# Calculated band gaps of crystals that contain zinc

Calculations with DD-PBE0 in VASP provided the band gaps of 6 crystals that contain zinc, which are presented in the following table. Structural relaxation was carried out beforehand with a different method, HSE06. The mean atomic mass requires no calculation of the kind reported here, since it is fixed by the chemical formula.

```
crystal             band gap (eV)  mean atomic mass (u)
ZnTe (zinc blende)           1.83                 96.49
ZnO (wurtzite)               2.93                 40.69
Zn2GeO4 (I-42d)              4.59                 38.20
Zn4SiGeO8 (I-4)              5.18                 35.02
Zn2SiO4 (I-42d)              5.80                 31.83
ZnAlNO (Pmc2_1)              3.85                 30.59
```

On the whole, a larger band gap is accompanied by a lower mean atomic mass. Zn4SiGeO8 and ZnAlNO go against this tendency. Zn4SiGeO8 has the larger band gap of the two (5.18 eV against 3.85 eV). Yet its mean atomic mass is higher: 35.02 u against 30.59 u. Among the crystals in the table, Zn2SiO4 has the largest band gap, at 5.80 eV, and ZnTe has the smallest band gap, at 1.83 eV.